Table of volume per atom and band gap for crystals that contain scandium

For 6 crystals that contain scandium, the volume per atom and band gap were calculated with PBE using VASP 6.6.1, and the results are given below.

```
crystal,structure,volume per atom (Å³),band gap (eV)
SrSc2HfO6,R32,13.0,2.86
ScIn3N4,P3m1,15.7,0.52
ScAuTe2,P4/mmm,23.2,0.00
ScBN2,P3m1,10.3,2.07
Y2ScClO4,P4/mmm,16.2,1.46
Sc2GeTe4,R-3m,32.4,0.00
```

A tendency is seen for the volume per atom to be smaller where the band gap is larger. Against this tendency, the volume per atom of SrSc2HfO6 (13.0 Å³) is larger than that of ScBN2 (10.3 Å³), even though the band gap of SrSc2HfO6 (2.86 eV) is larger than that of ScBN2 (2.07 eV). The largest volume per atom in the table is found for Sc2GeTe4 (32.4 Å³), the smallest for ScBN2 (10.3 Å³).

Volumes from PBE are usually slightly larger than measured ones, which makes the densities slightly too low.